The table below lists the Poisson's ratio and bulk modulus of 8 crystals of 5 elements. All values were calculated with SevenNet-l3i5 in SevenNet.

| crystal | structure | Poisson's ratio | bulk modulus (GPa) |
|---|---|---|---|
| ZrHfTi2VN5 | Imm2 | 0.312 | 262 |
| SiGeSnPbO8 | P2 | 0.318 | 178 |
| MgSc3ZnAlO8 | R3m | 0.292 | 149 |
| ScGaSiGeO7 | P1 | 0.321 | 136 |
| HfSiGe2N4O2 | P1 | 0.272 | 79 |
| Cd4Si3GeAs4P4 | P1 | 0.336 | 62 |
| ZnCd4HgTe3Se3 | Cm | 0.354 | 38 |
| ZnCd2Hg3Te3Se3 | Cm | 0.357 | 38 |

The Poisson's ratio and the bulk modulus tend to run in opposite directions here. Where the Poisson's ratio is higher, the bulk modulus is mostly lower. One exception is SiGeSnPbO8. Its Poisson's ratio is higher than that of HfSiGe2N4O2 (0.318 against 0.272), yet its bulk modulus is higher (178 GPa against 79 GPa). Among these crystals the Poisson's ratio is highest for ZnCd2Hg3Te3Se3 and lowest for HfSiGe2N4O2, with values of 0.357 and 0.272.